Calculated values of mean nearest-neighbour distance, work function and surface energy follow for 12 films with (110) faces. Method: PBE. Program: GPAW 26.7.0.

| crystal | crystal structure | film | mean nearest-neighbour distance (Å) | work function (eV) | surface energy (J/m²) |
|---|---|---|---|---|---|
| TiSi(110) | rock salt | 7.2 Å | 2.518 | 4.46 | 1.913 |
| WGe2(110) | I4/mmm | 9.5 Å | 2.591 | 4.42 | 1.649 |
| Al2NiCu(110) | P4/mmm | 8.3 Å | 2.493 | 4.70 | 1.264 |
| Si4C(110) | C2/m | 7.1 Å | 2.072 | 4.53 | 0.927 |
| NiSi(110) | Pmmn | 8.9 Å | 2.324 | 4.77 | 0.908 |
| Al3InCu2(110) | Fmm2 | 6.5 Å | 2.574 | 4.37 | 0.850 |
| Al2Cu(110) | Immm | 4.5 Å | 2.694 | 4.27 | 0.780 |
| PbSe(110) | rock salt | 6.6 Å | 3.020 | 4.40 | 0.504 |
| LiPb(110) | CsCl type | 22.7 Å | 3.053 | 3.60 | 0.476 |
| CaLi2Si(110) | P4/mmm | 10.0 Å | 2.724 | 3.21 | 0.385 |
| InTl(110) | Imma | 11.3 Å | 3.308 | 3.59 | 0.262 |
| TaTe4(110) | P4/mcc | 14.1 Å | 2.853 | 3.93 | 0.170 |

Of the crystals listed, NiSi(110) has the largest work function (4.77 eV). The smallest belongs to CaLi2Si(110) (3.21 eV). Broadly, as the mean nearest-neighbour distance rises here, the work function falls. One exception: PbSe(110) has a larger mean nearest-neighbour distance than Al2Cu(110), 3.020 Å against 2.694 Å, but a larger work function, 4.40 eV against 4.27 eV.